Crystals of space group P4/mmm: Young's modulus, bulk modulus, elastic constant C13 and Debye temperature

Below are the Young's modulus, bulk modulus, elastic constant C13 and Debye temperature of 7 crystals of space group P4/mmm. All values were calculated with SevenNet-l3i5, using SevenNet.

```
crystal     Young's modulus (GPa)  bulk modulus (GPa)  C13 (GPa)  elastic Debye temperature (K)
Ti2MnCo                     146.7              207.17     168.93                         403.51
Ba2TaRuO6                   195.7              161.17     107.03                         429.46
La3TiAl2O9                  235.7              194.12     134.69                         556.24
Ba2NbBiO6                   142.3              105.69      49.08                         373.43
BaZrAl2O6                   267.0              186.49     113.63                         638.18
VAl2Ge                       62.2              115.02     104.66                         289.87
BaCaW2S6                     66.0               95.77      66.77                         248.52
```

The highest elastic constant C13 belongs to Ti2MnCo (168.93 GPa), the lowest elastic constant C13 to Ba2NbBiO6 (49.08 GPa). In most cases, a crystal whose bulk modulus is higher also has a higher elastic constant C13. An exception: Ba2NbBiO6, with a higher bulk modulus than BaCaW2S6 (105.69 GPa against 95.77 GPa), has an elastic constant C13 of 49.08 GPa, which is lower than the 66.77 GPa of BaCaW2S6. Mean elastic constant C13: 84.13 GPa for the 4 crystals that contain barium, 136.09 GPa for the rest.